## Point defects in crystals that contain oxygen: gap between filled and empty levels and maximum atomic spin moment

The values in the table are computed ones: the gap between filled and empty levels and maximum atomic spin moment of 13 point defects in crystals that contain oxygen, from r2SCAN+D3(BJ)-ATM runs in the unnamed plane-wave code. We did not relax the structures with the same method. They had been relaxed with PBE before these calculations.

| crystal | crystal structure | defect | gap between filled and empty levels (eV) | max. spin moment of an atom (μB) |
|---|---|---|---|---|
| TiO2 | P3_121 | H interstitial, cell of 28 atoms | 0.0 | 0.2 |
| TaNbAl2N4O2 | P1 | N vacancy (site 4 of 4), cell of 29 atoms | 0.8 | 0.2 |
| MgZn2CdO4 | Amm2 | 25% Ag | 0.2 | 0.3 |
| NaNbO3 | R3c | P-doped, cell of 30 atoms | 0.3 | 0.4 |
| Li2PdO2 | Immm | 4.17% N | 1.0 | 0.4 |
| LaHf2AgO6 | Pmn2_1 | N-doped, cell of 40 atoms | 0.9 | 0.4 |
| LaPO4 | I4_1/amd | N-doped, cell of 36 atoms | 1.3 | 0.5 |
| YTaO4 | P2_1 | N-doped, cell of 24 atoms | 1.5 | 0.6 |
| Mg2TiGeO6 | R3 | N-doped, cell of 40 atoms | 1.7 | 0.6 |
| Zn2Al3InO8 | Cm | Cu-doped, cell of 28 atoms | 0.2 | 0.7 |
| Al3GaO6 | Cm | Al vacancy (site 2 of 3), cell of 29 atoms | 0.4 | 0.8 |
| SiO2 | P3_221 | Si vacancy, cell of 26 atoms | 1.1 | 0.8 |
| HfO2 | P2_1/c | Hf vacancy, cell of 23 atoms | 0.0 | 0.8 |

In this table the maximum atomic spin moment and the gap between filled and empty levels show no clear relation to each other.